## Calculated band gap, surface energy and ionisation energy of films with (100) faces that contain tellurium

For 12 films with (100) faces that contain tellurium, we worked out the band gap, surface energy and ionisation energy. The method was r2SCAN, and the program was VASP 6.6.1. The table shows the values.

```
crystal          crystal structure    film  band gap (eV)  surface energy (J/m²)  ionisation energy (eV)
La2SbTe3(100)               P4/nmm   8.8 Å           0.37                    0.6                   4.754
Pb4Te3S(100)                  C2/m  14.5 Å           1.26                    0.4                   5.373
Zn5TeSe2S2(100)               Imm2   4.0 Å           2.30                    0.3                   5.388
MgZn2Te3(100)                 Imm2   8.7 Å           2.61                    0.3                   5.678
Cd5TeSe2S2(100)              I-4m2   4.3 Å           1.89                    0.3                   5.582
ZnCdHgTe3(100)                Imm2   4.5 Å           1.86                    0.2                   5.365
Ga2Te5(100)                   I4/m   7.9 Å           1.51                    0.2                   5.590
ZnHg2TeS2(100)                Imm2   4.3 Å           1.94                    0.2                   5.691
InTlTe2(100)                I4/mcm  12.6 Å           1.21                    0.2                   5.604
Sn4PbTe4Se(100)             I4/mmm   4.4 Å           1.23                    0.2                   4.841
SnPbTeS(100)                  Pmmn   4.4 Å           1.02                    0.2                   4.476
GaIn3Te4(100)                I-42m   8.3 Å           0.75                    0.2                   5.341
```

In most cases, a larger band gap goes with a higher ionisation energy. There may be exceptions. ZnCdHgTe3(100) does not fit the trend when compared with InTlTe2(100). It has the larger band gap of the two (1.86 eV and 1.21 eV). However, its ionisation energy is lower (5.365 eV and 5.604 eV). The largest band gap belongs to MgZn2Te3(100), with 2.61 eV. The smallest band gap belongs to La2SbTe3(100), with 0.37 eV.